### Computed values for crystals of space group P4mm that contain selenium: formation energy and lattice parameter a

Using VASP with LDA, the formation energy and lattice parameter a were calculated for 11 crystals of space group P4mm that contain selenium, and the results are gathered in the table.

```json
[
  {"crystal": "LiBiSe2", "formation energy (eV/atom)": -0.66, "a (Å)": 4.06},
  {"crystal": "ZrHfAs3Se", "formation energy (eV/atom)": -0.99, "a (Å)": 3.74},
  {"crystal": "Na2Li2TeSe", "formation energy (eV/atom)": -1.10, "a (Å)": 4.26},
  {"crystal": "WSeO6", "formation energy (eV/atom)": -1.43, "a (Å)": 5.07},
  {"crystal": "Na2Cu2TeSe", "formation energy (eV/atom)": -0.52, "a (Å)": 4.13},
  {"crystal": "Zr2Ge2SeS", "formation energy (eV/atom)": -1.25, "a (Å)": 3.62},
  {"crystal": "Ti2Ge2SeS", "formation energy (eV/atom)": -0.97, "a (Å)": 3.50},
  {"crystal": "Na2Au2TeSe", "formation energy (eV/atom)": -0.41, "a (Å)": 4.28},
  {"crystal": "Na2Ag2TeSe", "formation energy (eV/atom)": -0.55, "a (Å)": 4.28},
  {"crystal": "Ge2Sn2SeS", "formation energy (eV/atom)": -0.08, "a (Å)": 3.66},
  {"crystal": "Hf2Ge2SeS", "formation energy (eV/atom)": -1.15, "a (Å)": 3.60}
]
```

The lattice parameter a spans from 3.50 Å for Ti2Ge2SeS up to 5.07 Å for WSeO6. We find no consistent pattern linking the lattice parameter a to the formation energy in this table. Splitting the table helps here: the 4 crystals that contain germanium average 3.60 Å in lattice parameter a, the remaining ones 4.26 Å. Compare Zr2Ge2SeS (lattice parameter a 3.62 Å, formation energy -1.25 eV/atom) with Ge2Sn2SeS (lattice parameter a 3.66 Å, formation energy -0.08 eV/atom): nearly equal in lattice parameter a, yet clearly apart in formation energy.